## Comparing crystals of space group I4/mmm by mean nearest-neighbour distance and maximum zone-centre phonon frequency without LO shift

The table below lists the mean nearest-neighbour distance and maximum zone-centre phonon frequency without LO shift of 12 crystals of space group I4/mmm, all calculated with MACE-MPA-0 in MACE.

```
crystal	mean nearest-neighbour distance (Å)	max. phonon at Γ, no LO shift (cm⁻¹)
GdC2	1.69	1644.6
Ba2CuSb2O6	2.20	692.1
Co2Pt3Si10	2.39	339.0
Fe4Pt	2.52	247.6
Nb3Ni4	2.59	204.0
Ni5Pd3	2.61	266.5
ZnPb2Se3	2.63	235.7
NbGa3	2.68	230.4
Fe2NiPt5	2.73	224.3
SrGa4	2.77	207.6
SrMnSn2	3.00	171.4
BaWSb2	3.01	155.1
```

Of all the crystals here, BaWSb2 has the largest mean nearest-neighbour distance (3.01 Å) and GdC2 the smallest (1.69 Å). Here mean nearest-neighbour distance and maximum zone-centre phonon frequency without LO shift pull in opposite directions. Where the mean nearest-neighbour distance is larger, the maximum zone-centre phonon frequency without LO shift is usually lower. NbGa3 and Nb3Ni4 go against this trend. NbGa3 has the larger mean nearest-neighbour distance (2.68 Å against 2.59 Å), yet its maximum zone-centre phonon frequency without LO shift is higher, at 230.4 cm⁻¹ against 204.0 cm⁻¹.